# Calculated distance to the site's neighbours and substitution energy for zinc-doped crystals that contain nitrogen

What you see in the table are the distance to the site's neighbours and substitution energy of 12 zinc-doped crystals that contain nitrogen, calculated with PET-OMat-S using UPET.

| crystal | crystal structure | defect | mean distance to neighbours (Å) | substitution energy (eV) |
|---|---|---|---|---|
| AlGa3In2N6 | P3m1 | Zn-doped, cell of 48 atoms | 2.03 | 0.3 |
| Al2Ga3InN6 | P-4m2 | Zn-doped, cell of 48 atoms | 2.05 | 0.3 |
| AlGa2In3N6 | P3m1 | Zn-doped, cell of 36 atoms | 2.03 | 0.6 |
| ScAl3In2N6 | P3m1 | Zn-doped, cell of 36 atoms | 2.01 | 0.6 |
| Sc2InN3 | P-3m1 | Zn-doped, +3% biaxial strain in the (0001) plane, cell of 24 atoms | 2.34 | 0.7 |
| YScInN3 | Imm2 | Zn-doped, cell of 30 atoms | 2.41 | 0.7 |
| GaIn2N3 | P3m1 | Zn-doped, cell of 36 atoms | 2.14 | 1.4 |
| Al3PN2 | P3m1 | Zn-doped, cell of 36 atoms | 2.12 | 1.4 |
| MoN | P6_3mc | Zn-doped, cell of 48 atoms | 2.19 | 1.8 |
| AlBN2 | – | Zn-doped, sheet, cell of 32 atoms | 1.91 | 3.0 |
| ScAl5N6 | R3 | Zn-doped, cell of 48 atoms | 2.05 | 3.7 |
| Si3N4 | P31c | Zn-doped, cell of 28 atoms | 1.94 | 6.1 |

The distance to the site's neighbours and the substitution energy seem unrelated for these crystals, at least in any way the table makes clear. If we split the table, the 7 crystals that contain indium average 0.7 eV in substitution energy, and the others average 3.2 eV.

The energies refer to neutral defects, where atoms are exchanged with the pure elements.